Band gap, electron affinity and ionisation energy of films that contain phosphorus, calculated values

Here are the calculated band gap, electron affinity and ionisation energy for 11 films that contain phosphorus, obtained with HSEsol in VASP 6.6.1. Structure relaxation was done earlier, with PBE.

\begin{tabular}{lrrrrr}
\hline
crystal & crystal structure & film & band gap (eV) & electron affinity (eV) & ionisation energy (eV) \\
\hline
Al2AsP(11-20) & R3m & 6.0 Å & 0.95 & 4.984 & 5.9 \\
Al4SbAs2P(11-20) & R3m & 10.2 Å & 1.07 & 4.397 & 5.5 \\
In3SbAsP(11-20) & P3m1 & 6.6 Å & 1.03 & 4.341 & 5.4 \\
BP(10-10) & wurtzite & 11.1 Å & 1.26 & 4.228 & 5.5 \\
Al3InSb2P2(010) & Cm & 10.6 Å & 1.42 & 4.214 & 5.6 \\
Al5As3P2(11-20) & R3m & 8.0 Å & 1.88 & 4.119 & 6.0 \\
B2PN(11-20) & R3m & 5.8 Å & 2.02 & 3.926 & 5.9 \\
InP(110) & zinc blende & 10.5 Å & 1.72 & 3.922 & 5.6 \\
In2AsP(11-20) & R3m & 8.6 Å & 1.60 & 3.909 & 5.5 \\
AlInSbP(11-20) & P3m1 & 8.6 Å & 1.83 & 3.750 & 5.6 \\
BaYbPBr(11-20) & R3m & 8.9 Å & 1.83 & 2.025 & 3.9 \\
\hline
\end{tabular}

B2PN(11-20) has the largest band gap in the table (2.02 eV). The smallest band gap belongs to Al2AsP(11-20) (0.95 eV). On the whole, the electron affinity is smaller where the band gap is larger.

Compare Al5As3P2(11-20) with In2AsP(11-20): band gap 1.88 eV against 1.60 eV, electron affinity 4.119 eV against 3.909 eV. The band gap of Al5As3P2(11-20) is larger, and still its electron affinity is larger. The same kind of exception occurs for B2PN(11-20) and AlInSbP(11-20). Although B2PN(11-20) has the larger band gap of the two (2.02 eV against 1.83 eV), its electron affinity is larger: 3.926 eV against 3.750 eV.